### Calculated density, bulk modulus, longitudinal speed of sound and Young's modulus of crystals of space group R-3m that contain sulfur

The table lists the density, bulk modulus, longitudinal speed of sound and Young's modulus of 7 crystals of space group R-3m that contain sulfur, calculated with SevenNet-0 in SevenNet 0.13.0.

<table>
<tr><th>crystal</th><th>density (g/cm³)</th><th>bulk modulus (GPa)</th><th>longitudinal speed of sound (km/s)</th><th>Young's modulus (GPa)</th></tr>
<tr><td>Ge2SeS</td><td>4.902</td><td>57</td><td>4.5</td><td>81.88</td></tr>
<tr><td>Ti3Pb2S2</td><td>7.210</td><td>70</td><td>3.9</td><td>74.92</td></tr>
<tr><td>Cd2SeS</td><td>6.258</td><td>66</td><td>3.9</td><td>61.83</td></tr>
<tr><td>CoCu5S8</td><td>4.584</td><td>105</td><td>5.4</td><td>58.24</td></tr>
<tr><td>Ni3SnPbS2</td><td>7.736</td><td>55</td><td>3.3</td><td>55.44</td></tr>
<tr><td>Pb2SeS</td><td>7.635</td><td>46</td><td>3.1</td><td>54.72</td></tr>
<tr><td>Sn2SeS</td><td>5.473</td><td>51</td><td>3.7</td><td>51.15</td></tr>
</table>

- At 7.736 g/cm³, the density of Ni3SnPbS2 is the highest in the table. The lowest is that of CoCu5S8, at 4.584 g/cm³.
- Across the table, the density tends to be lower in crystals whose longitudinal speed of sound is higher.
- The tendency does not hold for Ti3Pb2S2 and Sn2SeS. Although the longitudinal speed of sound of Ti3Pb2S2, 3.9 km/s, is higher than that of Sn2SeS, 3.7 km/s, its density of 7.210 g/cm³ is higher than the 5.473 g/cm³ of Sn2SeS.
- Going down the group gives a density that rises throughout: Ge2SeS 4.902 g/cm³, Sn2SeS 5.473 g/cm³, Pb2SeS 7.635 g/cm³.